### Calculated density and mean nearest-neighbour distance for crystals of four elements

What follows is a table of 11 crystals of four elements. The density and mean nearest-neighbour distance in it were calculated at the PBEsol level with VASP.

\begin{tabular}{lrrr}
\hline
crystal & structure & density (g/cm³) & mean nearest-neighbour distance (Å) \\
\hline
KNaNb2O6 & R3 & 4.541 & 2.05 \\
Hf2TiC2N & I4mm & 10.891 & 2.21 \\
Ba3Sr5Ti8O24 & P4/mmm & 5.552 & 2.12 \\
Li4AlGaRh2 & P-4m2 & 5.271 & 2.55 \\
AlGa2AsP2 & C222\_1 & 3.994 & 2.38 \\
ZrTi2WO8 & Pmmm & 6.126 & 1.98 \\
LuYV2O8 & I-4m2 & 5.288 & 1.80 \\
NbVAsP & Imm2 & 6.887 & 2.44 \\
Ti2MnPbO6 & P4/mmm & 6.540 & 2.07 \\
ZrWMoO8 & Cm & 4.528 & 1.81 \\
La2ScBiO6 & P4/mmm & 6.972 & 2.21 \\
\hline
\end{tabular}

In this set, Li4AlGaRh2 has the largest mean nearest-neighbour distance, 2.55 Å, and LuYV2O8 the smallest, 1.80 Å. If you compare the density column with the mean nearest-neighbour distance column, there is no clear pattern between them in this set.